All values in the table are calculated results: the work function and density of states near the Fermi level of 14 films that contain cobalt, obtained with LDA in GPAW.

| crystal | crystal structure | film | work function (eV) | DOS within 0.2 eV of the Fermi level (states/eV per atom) |
|---|---|---|---|---|
| CoPd(10-10) | P-3m1 | 4.5 Å | 5.35 | 1.23 |
| Co2NiSi6(001) | Immm | 5.6 Å | 5.04 | 0.46 |
| Fe3CoNiPd(010) | Amm2 | 3.6 Å | 5.01 | 1.22 |
| CoRe3(10-10) | – | 9 Å, Re at the surface | 4.99 | 0.89 |
| In2CoNi(110) | P4/mmm | 8.6 Å | 4.84 | 0.73 |
| FeCo2Pt(010) | C2/m | 7.7 Å | 4.84 | 1.17 |
| CoRe2W(10-10) | – | 9 Å, W at the surface | 4.79 | 1.11 |
| AlCoNiAs(010) | Pmc2_1 | 17.1 Å | 4.76 | 0.42 |
| CoNiSiSn(110) | P4mm | 6.8 Å | 4.73 | 0.68 |
| Co3Cu2(001) | Immm | 6.1 Å | 4.63 | 1.36 |
| CoAg(11-20) | WC type | 7.9 Å | 4.60 | 1.04 |
| CoRe2Mo(10-10) | – | 9 Å, Mo at the surface | 4.51 | 1.18 |
| TiCoNi2Si2(010) | Pmc2_1 | 20.5 Å | 4.30 | 0.79 |
| ScCoTeSe(11-20) | P3m1 | 5.5 Å | 4.22 | 0.95 |

The density of states near the Fermi level ranges from 0.42 states/eV per atom for AlCoNiAs(010) up to 1.36 states/eV per atom for Co3Cu2(001). Knowing the work function of a crystal in this table does not tell us much about its density of states near the Fermi level. CoRe2W(10-10) and AlCoNiAs(010) have nearly the same work function (4.79 eV and 4.76 eV), but their densities of states near the Fermi level are clearly different (1.11 states/eV per atom and 0.42 states/eV per atom). We split the table into the 6 crystals that contain nickel and the others. The mean density of states near the Fermi level is 0.72 states/eV per atom for the first group and 1.12 states/eV per atom for the second.